Point defects in crystals that contain silver: change in volume per atom and distance to the site's neighbours

The following table collects the change in volume per atom and distance to the site's neighbours for 14 point defects in crystals that contain silver. Every entry comes from a calculation with EAM in LAMMPS 22 Jul 2025.

```json
[
  {"crystal": "Al5Cu2Ag5", "crystal structure": "P3m1", "defect": "20% Pb", "change in volume (%)": 9.3, "mean distance to neighbours (Å)": 3.4169},
  {"crystal": "Ag6Au7", "crystal structure": "R-3m", "defect": "Pb-doped, cell of 52 atoms", "change in volume (%)": 1.0, "mean distance to neighbours (Å)": 3.2118},
  {"crystal": "MgAg", "crystal structure": "P4/mmm", "defect": "Au-doped, +1.5% biaxial strain in the (001) plane, cell of 32 atoms", "change in volume (%)": -0.2, "mean distance to neighbours (Å)": 3.1295},
  {"crystal": "Al6Ag", "crystal structure": "C2/m", "defect": "4.17% Pb", "change in volume (%)": 4.3, "mean distance to neighbours (Å)": 3.0299},
  {"crystal": "ZrCu4Ag", "crystal structure": "F-43m", "defect": "W-doped, cell of 24 atoms", "change in volume (%)": -0.8, "mean distance to neighbours (Å)": 2.8658},
  {"crystal": "AlAg", "crystal structure": "P2/m", "defect": "Au-doped, cell of 32 atoms", "change in volume (%)": 0.0, "mean distance to neighbours (Å)": 2.8630},
  {"crystal": "Ag", "crystal structure": "C2/m", "defect": "3.7% Pt", "change in volume (%)": -0.9, "mean distance to neighbours (Å)": 2.8586},
  {"crystal": "AgAu3", "crystal structure": "Cu3Au type", "defect": "Pd-doped, cell of 32 atoms", "change in volume (%)": -0.3, "mean distance to neighbours (Å)": 2.8499},
  {"crystal": "Ta2Cu3Ag", "crystal structure": "P3m1", "defect": "25% W", "change in volume (%)": 0.4, "mean distance to neighbours (Å)": 2.8223},
  {"crystal": "Al3Ag", "crystal structure": "Cmmm", "defect": "Cu-doped, cell of 32 atoms", "change in volume (%)": -0.8, "mean distance to neighbours (Å)": 2.8203},
  {"crystal": "Cu4Ag3Pt", "crystal structure": "Pmm2", "defect": "12.5% Pd", "change in volume (%)": 1.1, "mean distance to neighbours (Å)": 2.7170},
  {"crystal": "CoCuAg", "crystal structure": "P3m1", "defect": "Fe-doped, cell of 27 atoms", "change in volume (%)": 0.2, "mean distance to neighbours (Å)": 2.6686},
  {"crystal": "CoCu2Ag", "crystal structure": "P3m1", "defect": "11.1% Fe", "change in volume (%)": 0.2, "mean distance to neighbours (Å)": 2.6538},
  {"crystal": "Co2CuAg", "crystal structure": "P-6m2", "defect": "6.25% Au", "change in volume (%)": 1.2, "mean distance to neighbours (Å)": 2.6311}
]
```

The largest change in volume per atom in the table belongs to Al5Cu2Ag5 with 20% Pb (9.3 %). The smallest belongs to Ag with 3.7% Pt (-0.9 %). There is no obvious tendency linking change in volume per atom and distance to the site's neighbours among these crystals.